Listed below are 6 nickel vacancies. Their maximum shift of a host atom, defect formation energy and outward shift of the neighbours were calculated in SevenNet with SevenNet-0.

| crystal | crystal structure | defect | max. shift of a host atom (Å) | defect formation energy (eV) | mean outward shift of neighbours (Å) |
|---|---|---|---|---|---|
| NiPtSi | P3m1 | Ni vacancy (13-fold site), cell of 23 atoms | 0.06 | 1.043 | -0.003 |
| NiCu2 | Immm | Ni vacancy, cell of 26 atoms | 0.06 | 0.882 | -0.008 |
| Mn3Co2Ni7 | P2/m | Ni vacancy (site 5 of 5), cell of 23 atoms | 0.16 | 1.012 | -0.019 |
| NiRu | R-3m | Ni vacancy, cell of 31 atoms | 0.04 | 1.417 | -0.024 |
| FeNi4 | I4/m | Ni vacancy, cell of 29 atoms | 0.04 | 1.255 | -0.025 |
| NiRuSi4 | P4/mmm | Ni vacancy, cell of 23 atoms | 0.10 | 1.711 | -0.100 |

Outward shift of the neighbours ranges from -0.100 Å for the Ni vacancy in NiRuSi4 to -0.003 Å for the Ni vacancy in NiPtSi. Mostly, a crystal with a larger outward shift of the neighbours has a lower defect formation energy. For the Ni vacancy in NiPtSi the outward shift of the neighbours is larger than for the Ni vacancy in NiCu2 (-0.003 Å, -0.008 Å), but the defect formation energy is higher (1.043 eV, 0.882 eV). The defects are neutral, and their energies refer to atoms exchanged with the pure elements.